Calculations with PBEsol in VASP gave the density of states near the Fermi level and transverse speed of sound shown here for 6 crystals with the cubic Laves structure that contain cobalt. Mean atomic mass: obtained from the formula, not computed.

```
crystal	mean atomic mass (u)	DOS within 0.2 eV of the Fermi level (states/eV per atom)	transverse speed of sound (km/s)
ScCo2	54	1.3	2.921
MnCo2	58	1.1	2.890
SrCo2	68	1.5	1.506
ZrCo2	70	1.2	3.314
Co2Mo	71	1.7	3.662
HfCo2	99	1.3	2.832
```

SrCo2 has the lowest transverse speed of sound in the table, at 1.506 km/s. The highest transverse speed of sound, 3.662 km/s, is found for Co2Mo. In this set, the density of states near the Fermi level shows no clear dependence on the transverse speed of sound.